# Results for crystals of space group Imm2: density and volume per atom

The values of density and volume per atom shown here for 15 crystals of space group Imm2 were obtained from calculations with PBE, run in VASP. The mean atomic mass in the table comes from the formula of each crystal rather than from the calculations.

\begin{tabular}{lrrr}
\hline
crystal & density (g/cm³) & mean atomic mass (u) & volume per atom (Å³) \\
\hline
Al2Ga3AsP4 & 3.587 & 46 & 21.4 \\
MgCo2O3 & 4.424 & 32 & 11.9 \\
YScAl3N5 & 4.476 & 28 & 10.6 \\
GaIn3AsP3 & 4.701 & 73 & 25.7 \\
Ga2In3As2P3 & 4.771 & 73 & 25.3 \\
Ge5Sn & 5.169 & 80 & 25.8 \\
Ga3BiSbP & 5.688 & 95 & 27.8 \\
LaYAl2O6 & 5.805 & 38 & 10.8 \\
TiNbMoN3 & 7.562 & 46 & 10.2 \\
LiAuPdO2 & 8.767 & 68 & 13.0 \\
TaWMo2Si4Ge4 & 8.982 & 80 & 14.8 \\
ZrHfRu3N5 & 9.808 & 64 & 10.9 \\
Al4W4BiSb3 & 11.041 & 118 & 17.8 \\
Al4W4Bi3Sb & 11.897 & 133 & 18.5 \\
RhRu3 & 12.204 & 102 & 13.8 \\
\hline
\end{tabular}

In density, the table spans from Al2Ga3AsP4, at 3.587 g/cm³, up to RhRu3, at 12.204 g/cm³. Crystals with a higher density tend to have a higher mean atomic mass as well, though not in every case. The comparison of ZrHfRu3N5 with Ga3BiSbP runs against the tendency: the density of ZrHfRu3N5 is higher (9.808 g/cm³ against 5.688 g/cm³), whereas its mean atomic mass is lower (64 u against 95 u). Density equals mean atomic mass over volume per atom. The atoms of Ga3BiSbP are heavier than those of ZrHfRu3N5, but they also take up more room, 27.8 Å³ compared with 10.9 Å³, and this is what makes Ga3BiSbP the less dense crystal. Because PBE usually gives slightly larger volumes than measured, the densities it yields are usually slightly too low. It should be kept in mind that these calculations say nothing about whether each crystal can actually be made. Some of them are known only on paper.